Bulk modulus, volume per atom, minimum optical phonon frequency and elastic constant C11 of crystals of three elements

This table gives calculated bulk modulus, volume per atom, minimum optical phonon frequency and elastic constant C11 for 18 crystals of three elements. The method is PET-MAD-S 1.6, and the calculations were done in UPET.

\begin{tabular}{lrrrrr}
\hline
crystal & structure & bulk modulus (GPa) & volume per atom (Å³) & min. optical phonon at Γ (cm⁻¹) & C11 (GPa) \\
\hline
Hf2TiC3 & I4/mmm & 219.98 & 11.8 & 125 & 452.6 \\
Zr5C2N3 & R-3m & 216.13 & 12.5 & 99 & 413.9 \\
Hf4TiN5 & I4/mmm & 230.27 & 11.3 & 70 & 402.6 \\
HfMoC & P31m & 222.35 & 14.1 & 91 & 368.0 \\
Zr3Ge3N8 & R-3m & 211.38 & 11.8 & 117 & 323.6 \\
ZrTaB2 & R-3m & 175.69 & 13.4 & 168 & 321.2 \\
Ti2GaC & R-3m & 139.02 & 13.6 & 136 & 279.4 \\
In2CS & P3m1 & 71.49 & 20.9 & 72 & 142.4 \\
GaInS2 & P4/mmm & 62.03 & 20.2 & -62 & 100.8 \\
SrHfBr2 & P-3m1 & 36.02 & 24.8 & 50 & 97.2 \\
Al4SbAs3 & P-43m & 61.54 & 24.5 & 87 & 94.6 \\
ZnHgS2 & P3m1 & 62.74 & 22.7 & 38 & 85.7 \\
LiIn2Pd & Heusler & 71.53 & 17.6 & 115 & 85.1 \\
CdAuSn2 & P-3m1 & 56.15 & 25.1 & 39 & 81.6 \\
Li2GaAu & F-43m & 64.80 & 14.8 & 127 & 78.5 \\
LaIn2Sn & P4/mmm & 42.31 & 26.7 & 43 & 74.2 \\
Li4InGe & P-6m2 & 31.55 & 17.0 & -100 & 71.9 \\
KInSn & half-Heusler & 26.39 & 33.6 & 118 & 53.7 \\
\hline
\end{tabular}

The elastic constant C11 is highest for Hf2TiC3, at 452.6 GPa, and lowest for KInSn, at 53.7 GPa. The bulk modulus mostly follows the elastic constant C11. A higher elastic constant C11 usually comes with a higher bulk modulus. Compare SrHfBr2 with Li2GaAu. With 97.2 GPa against 78.5 GPa, SrHfBr2 has the higher elastic constant C11. Its bulk modulus, however, is lower, at 36.02 GPa against 64.80 GPa. GaInS2 and LiIn2Pd also go against the tendency. GaInS2 has the higher elastic constant C11 (100.8 GPa against 85.1 GPa), yet its bulk modulus is lower than that of LiIn2Pd: 62.03 GPa against 71.53 GPa. Splitting the table helps here. The 3 crystals that contain nitrogen have a mean elastic constant C11 of 380.0 GPa, the others one of 159.1 GPa.

The table lists phonon frequencies. Any negative entry marks an imaginary frequency, and so a structure that is not stable in this form.